Calculated lattice parameter a and elastic constant C44 of crystals of the Cu3Au type

Using VASP 6.6.1 at the r2SCAN level, the lattice parameter a and elastic constant C44 were worked out for 12 crystals of the Cu3Au type, as the table shows.

| crystal | a (Å) | C44 (GPa) |
|---|---|---|
| BaIn3 | 4.9953 | 25.3 |
| CaTl3 | 4.8281 | 17.9 |
| Mg3Sb | 4.4712 | 23.1 |
| LaGe3 | 4.4395 | 47.4 |
| TaHg3 | 4.3053 | 53.9 |
| ScAl3 | 4.0857 | 80.5 |
| Pt3Ge | 3.9364 | 59.1 |
| TaIr3 | 3.9049 | 271.2 |
| TiPd3 | 3.8967 | 118.1 |
| VRh3 | 3.7789 | 210.4 |
| TiNi3 | 3.5760 | 129.7 |
| CoNi3 | 3.4851 | 104.3 |

- Where the elastic constant C44 was higher, the lattice parameter a was usually smaller.
- The tendency did not hold for TaIr3 and CoNi3. Although TaIr3 had the higher elastic constant C44, 271.2 GPa against 104.3 GPa, its lattice parameter a was larger (3.9049 Å against 3.4851 Å).
- No crystal in the table exceeded the lattice parameter a of BaIn3, which came to 4.9953 Å, and none fell below the 3.4851 Å of CoNi3.